## Crystals of space group R-3m: minimum optical phonon frequency and elastic constant C33

The following 11 crystals of space group R-3m were calculated with SevenNet-0 in SevenNet 0.13.0, and the table gives their minimum optical phonon frequency and elastic constant C33. Unlike the other columns, the mean atomic mass is obtained from the formula and not computed.

```
crystal	min. optical phonon at Γ (cm⁻¹)	C33 (GPa)	mean atomic mass (u)
Al2Co5	133.7	428.34	49.8
Ge3Sn3N8	117.4	338.03	49.0
MnFeCo3Ni3	111.5	196.88	58.0
Ta8C5	99.1	402.08	116.0
Au2ClO3	49.2	125.13	79.6
Co2Ni2RuSi10	41.9	217.91	41.1
KIF2	41.3	99.69	51.0
MnCuS2	30.9	112.22	45.7
Ni4PtSi10	25.7	191.13	47.4
ZnPbTe2	-32.9	62.98	131.9
CuSbS2	-119.2	98.40	62.4
```

Al2Co5 has the highest elastic constant C33 in this set (428.34 GPa). The lowest value is that of ZnPbTe2 (62.98 GPa). The elastic constant C33 and the minimum optical phonon frequency broadly rise together: a higher elastic constant C33 usually comes with a higher minimum optical phonon frequency. Ni4PtSi10 and KIF2 do not follow this tendency. Ni4PtSi10 has the higher elastic constant C33 (191.13 GPa against 99.69 GPa), but its minimum optical phonon frequency (25.7 cm⁻¹) is lower than that of KIF2 (41.3 cm⁻¹).

A negative value in this table stands for an imaginary phonon frequency and means that the structure is unstable in this form.